### Calculated minimum direct gap, effective electron mass, volume per atom and formation energy of crystals of space group Cc

Below are the minimum direct gap, effective electron mass, volume per atom and formation energy of 13 crystals of space group Cc. They come from r2SCAN calculations in VASP.

| crystal | minimum direct gap (eV) | electron mass (mₑ) | volume per atom (Å³) | formation energy (eV/atom) |
|---|---|---|---|---|
| SiGeSnO6 | 3.48 | 0.40 | 12.67 | -2.196 |
| TiSiN2O | 2.82 | 6.11 | 14.08 | -1.931 |
| ZrSiN2O | 3.81 | 2.28 | 15.38 | -2.041 |
| TiRuO3 | 1.03 | 1.41 | 10.29 | -2.269 |
| SiGeSnS6 | 2.32 | 0.63 | 24.58 | -0.497 |
| SnSiO4 | 3.88 | 0.53 | 16.30 | -2.228 |
| SiGeSnSe6 | 1.66 | 0.39 | 28.63 | -0.362 |
| Sb2TeSeS | 1.21 | 0.35 | 33.37 | -0.176 |
| HfGeN2O | 3.90 | 0.61 | 17.01 | -1.477 |
| Mg2GeSnO6 | 2.85 | 0.39 | 12.70 | -2.220 |
| Ca2YNbO6 | 3.89 | 3.08 | 14.72 | -3.299 |
| ZnSiAsP | 1.43 | 0.35 | 20.10 | -0.338 |
| Si2Ge3Sn | 0.79 | 0.27 | 23.45 | 0.043 |

In most cases, a larger volume per atom goes with a higher formation energy. An exception is SnSiO4. Its volume per atom of 16.30 Å³ is larger than the 14.08 Å³ of TiSiN2O. Its formation energy of -2.228 eV/atom is lower than the -1.931 eV/atom of TiSiN2O.